We calculated the density, bulk modulus, mean nearest-neighbour distance and Poisson's ratio of 12 crystals that contain oxygen with MACE-MPA-0+D3(BJ) in MACE, and the table summarizes the results.

```
crystal	density (g/cm³)	bulk modulus (GPa)	mean nearest-neighbour distance (Å)	Poisson's ratio
CsRbO2 (Pmmm)	4.194	24.1	2.21	0.378
BaSrBi4O12 (P2/m)	6.730	64.3	2.20	0.313
SrCaHf2O6 (Cmmm)	7.225	164.2	2.17	0.249
HfZnCdGeO6 (R3)	7.794	187.3	1.97	0.295
HfGeO4 (Pmn2_1)	7.914	205.0	1.95	0.286
GaInCu2O4 (P-3m1)	6.168	132.4	1.92	0.355
Zn2Al3GaO8 (Cm)	4.803	193.1	1.91	0.340
ZrHf5Si2O16 (I-4m2)	8.538	244.0	1.90	0.332
Te3SeO12 (P-1)	5.849	119.8	1.89	0.207
BaBrClO6 (Cc)	3.597	17.6	1.72	0.221
AgSbH4O4 (P2/m)	4.667	42.8	1.25	0.347
ZnCdH4O4 (P2/m)	4.456	57.9	1.22	0.301
```

- The Poisson's ratio ranges from 0.207 for Te3SeO12 to 0.378 for CsRbO2.
- We see no clear trend connecting the Poisson's ratio to the mean nearest-neighbour distance here.
- Zn2Al3GaO8 and Te3SeO12 have nearly the same mean nearest-neighbour distance (1.91 Å and 1.89 Å) but clearly different Poisson's ratios: 0.340 and 0.207.